## Calculated band gap and Young's modulus for crystals of space group C2/m that contain oxygen

For 7 crystals of space group C2/m that contain oxygen we calculated the band gap and Young's modulus with PBEsol, using the unnamed code, and the results are collected in the table below. The mean atomic mass listed in the table is taken from the formula rather than from the calculations.

| crystal | band gap (eV) | mean atomic mass (u) | Young's modulus (GPa) |
|---|---|---|---|
| Bi8TeSe3O8 | 0.217 | 108 | 96 |
| GaIn2Cu3O6 | 0.463 | 49 | 122 |
| Li3InCo2O6 | 0.946 | 29 | 149 |
| ScGa2Cu3O6 | 1.468 | 39 | 145 |
| Ce3TiO8 | 1.793 | 50 | 127 |
| Ba3MoO6 | 1.974 | 60 | 61 |
| Ca2LaTaO6 | 3.413 | 50 | 139 |

There is a general tendency for the mean atomic mass to be lower where the Young's modulus is higher. A counterexample is Ca2LaTaO6, whose Young's modulus (139 GPa) is higher than that of GaIn2Cu3O6 (122 GPa) but whose mean atomic mass (50 u) is higher than the value for GaIn2Cu3O6 (49 u). Of all the crystals listed, Li3InCo2O6 has the highest Young's modulus (149 GPa) and Ba3MoO6 the lowest (61 GPa).